**Calculated ionisation energy, mean nearest-neighbour distance and effective hole mass of single layers**

The following table contains the ionisation energy, mean nearest-neighbour distance and effective hole mass of 13 single layers. All values are calculated, using LDA in GPAW 26.7.0.

\begin{tabular}{lrrr}
\hline
crystal & ionisation energy (eV) & mean nearest-neighbour distance (Å) & hole mass (mₑ) \\
\hline
PbCl2 & 7.325 & 2.8549 & 1.86 \\
Sn2Se3S & 6.221 & 2.6237 & 0.36 \\
GaIn3Se3S & 6.214 & 2.4982 & 0.27 \\
BN & 6.089 & 1.4360 & 0.62 \\
GaSe & 6.060 & 2.4278 & 2.96 \\
WS2 & 5.948 & 2.3834 & 0.41 \\
W2SeS3 & 5.768 & 2.4003 & 0.43 \\
Ga3TeSeS & 5.754 & 2.4124 & 0.21 \\
MoSe2 & 5.571 & 2.4980 & 0.65 \\
SnBi2Te4 & 5.210 & 3.0503 & 0.18 \\
Ge2SeS & 4.493 & 2.4273 & 0.13 \\
SnSe & 4.229 & 2.6735 & 0.07 \\
Sn2TeSe & 4.103 & 2.7698 & 0.07 \\
\hline
\end{tabular}

Crystals with a higher ionisation energy tend to have a larger effective hole mass as well. Comparing GaIn3Se3S with MoSe2 gives a counterexample. The ionisation energy is higher for GaIn3Se3S (6.214 eV against 5.571 eV), while the effective hole mass is smaller (0.27 mₑ against 0.65 mₑ). Likewise, Sn2Se3S does not follow the tendency when set beside GaSe. Its ionisation energy is higher (6.221 eV against 6.060 eV for GaSe), and yet its effective hole mass (0.36 mₑ) is smaller than that of GaSe (2.96 mₑ). A similar ionisation energy does not imply a similar effective hole mass: BN (6.089 eV) and GaSe (6.060 eV) have values of the effective hole mass of 0.62 mₑ and 2.96 mₑ.